### Results for crystals of space group P-43m: mean nearest-neighbour distance and band gap

The mean nearest-neighbour distance and band gap of 12 crystals of space group P-43m are listed below. They were computed with tblite 0.8.0, using GFN1-xTB. The mean atomic mass follows directly from the formula. No calculation is needed for it.

| crystal | mean nearest-neighbour distance (Å) | mean atomic mass (u) | band gap (eV) |
|---|---|---|---|
| Zr3HfSe8 | 2.679 | 90.33 | 0.4 |
| Ag4Br3Cl | 2.675 | 88.33 | 2.6 |
| Ge7Sn | 2.522 | 78.39 | 0.0 |
| Cu3AgBr4 | 2.546 | 77.27 | 2.1 |
| SiGe7 | 2.487 | 67.06 | 0.2 |
| CuAg3Cl4 | 2.465 | 66.12 | 1.9 |
| Si4Ge3C | 2.202 | 42.78 | 0.0 |
| B4As3P | 2.016 | 37.37 | 1.4 |
| B4As3N | 1.844 | 35.25 | 1.4 |
| GaB3P4 | 2.097 | 28.26 | 0.2 |
| B4SbN3 | 1.753 | 25.88 | 1.1 |
| B4P3N | 1.801 | 18.77 | 2.0 |

SiGe7 and CuAg3Cl4 are close in mean nearest-neighbour distance (2.487 Å, 2.465 Å). They differ clearly in band gap (0.2 eV, 1.9 eV). No clear link between the mean nearest-neighbour distance and the band gap can be seen here. Among the crystals, 3 contain silver. Their mean band gap is 2.2 eV, against 0.7 eV for the rest.